### Crystals that contain aluminium: Fermi velocity and density of states near the Fermi level

We calculate the Fermi velocity and density of states near the Fermi level of 9 crystals that contain aluminium. We use AM05 and run the calculations in Elk. The table below shows the results. PBE provides the relaxed structures. The calculations here start from them. The mean atomic mass is not a calculated result. It follows from the formula alone.

\begin{tabular}{lrrrr}
\hline
crystal & structure & mean Fermi velocity (×10⁵ m/s) & mean atomic mass (u) & DOS within 0.2 eV of the Fermi level (states/eV per atom) \\
\hline
AlCd & R-3m & 14.3 & 69.7 & 0.34 \\
AlGa & R-3m & 13.9 & 48.4 & 0.41 \\
MgAl & R-3m & 11.9 & 25.6 & 0.40 \\
AlInAu & half-Heusler & 11.8 & 112.9 & 0.31 \\
AlInPd & half-Heusler & 11.2 & 82.7 & 0.39 \\
AlInHg & half-Heusler & 10.9 & 114.1 & 0.37 \\
AlCu2Ag & P2/m & 9.1 & 65.5 & 0.30 \\
AlCu2Pt & P2/m & 6.4 & 87.3 & 0.35 \\
Al2CoNi & Pmm2 & 3.0 & 42.9 & 0.64 \\
\hline
\end{tabular}

At the top of the Fermi velocity scale stands AlCd, with 14.3 ×10⁵ m/s. At the bottom stands Al2CoNi, with 3.0 ×10⁵ m/s. The Fermi velocity neither rises nor falls in any clear way with the mean atomic mass here.